## Calculated lattice parameter a, effective hole mass and minimum direct gap for crystals of space group P4mm that contain nitrogen

Calculated lattice parameter a, effective hole mass and minimum direct gap for 6 crystals of space group P4mm that contain nitrogen. Method r2SCAN, program GPAW 26.7.0.

| crystal | a (Å) | hole mass (mₑ) | minimum direct gap (eV) |
|---|---|---|---|
| YScAl2N4 | 3.214 | 0.4 | 0.6 |
| YSc2InN4 | 3.288 | 0.4 | 0.8 |
| Sc2AlInN4 | 3.167 | 0.6 | 0.8 |
| Y2ScInN4 | 3.373 | 0.4 | 0.8 |
| YScIn2N4 | 3.333 | 0.7 | 1.1 |
| ScAl2InN4 | 3.108 | 0.6 | 1.2 |

No clear relation between effective hole mass and lattice parameter a in this table. Averaged over the 3 crystals that contain aluminium, the lattice parameter a is 3.163 Å. Over the rest it is 3.331 Å. Y2ScInN4 has the largest lattice parameter a in the table, 3.373 Å. ScAl2InN4 has the smallest, 3.108 Å.